## How crystals that contain magnesium compare: elastic constant C44 and bulk modulus

We calculated the elastic constant C44 and bulk modulus of 10 crystals that contain magnesium. The method was PET-OMat-S, and the program was UPET. The results fill the table below.

| crystal | C44 (GPa) | bulk modulus (GPa) |
|---|---|---|
| MgMnO2 (P3m1) | 38 | 106.8 |
| Mg3InC (Pm-3m) | 37 | 61.7 |
| Mg2ZnN2 (I4/mmm) | 35 | 107.5 |
| MgBe3Te4 (P-43m) | 31 | 47.6 |
| MgAl4As4Se (R3m) | 26 | 61.5 |
| Mg5Se3S2 (I-4m2) | 24 | 49.0 |
| MgZn3CdSe5 (R3m) | 18 | 49.8 |
| MgCuS2 (P-4m2) | 14 | 65.4 |
| Mg5Se4S (R3m) | 13 | 46.1 |
| Mg2CdBi2 (P-3m1) | 12 | 37.8 |

In most cases, the crystal with the higher bulk modulus also has the higher elastic constant C44. The tendency does not hold for MgCuS2 and MgBe3Te4. With 65.4 GPa against 47.6 GPa, MgCuS2 has the higher bulk modulus, but with 14 GPa against 31 GPa, its elastic constant C44 is lower. The elastic constant C44 ranges from 12 GPa for Mg2CdBi2 up to 38 GPa for MgMnO2.